Calculated maximum shift of a host atom and defect formation energy of hydrogen interstitials in crystals that contain oxygen

For 9 hydrogen interstitials in crystals that contain oxygen, the table gives the maximum shift of a host atom and defect formation energy obtained from PET-OMat-S calculations in UPET 0.3.1.

| crystal | crystal structure | defect | max. shift of a host atom (Å) | defect formation energy (eV) |
|---|---|---|---|---|
| Na2Cu2TeO6 | C2/m | H interstitial, cell of 34 atoms | 0.5 | -0.4 |
| Hf6O | P-31c | H interstitial, cell of 43 atoms | 0.0 | -0.4 |
| La2TiBiO6 | R3 | H interstitial, cell of 31 atoms | 0.5 | -0.1 |
| Ta2O5 | C2/c | H interstitial, cell of 29 atoms | 0.2 | -0.1 |
| Li2TaNbO6 | R3 | H interstitial, cell of 41 atoms | 0.2 | 0.1 |
| Ga2CdO4 | spinel | H interstitial, cell of 29 atoms | 0.5 | 1.3 |
| Al3GaO6 | Pm | H interstitial, cell of 31 atoms | 0.5 | 1.7 |
| MgZnO2 | R-3m | H interstitial, cell of 29 atoms | 0.3 | 2.6 |
| Mg2PbS3O12 | P6_3/m | H interstitial, cell of 37 atoms | 0.2 | 2.6 |

In this table, the defect formation energy and the maximum shift of a host atom show no clear relation.

All defects are taken as neutral, with energies referred to atoms exchanged with the pure elements.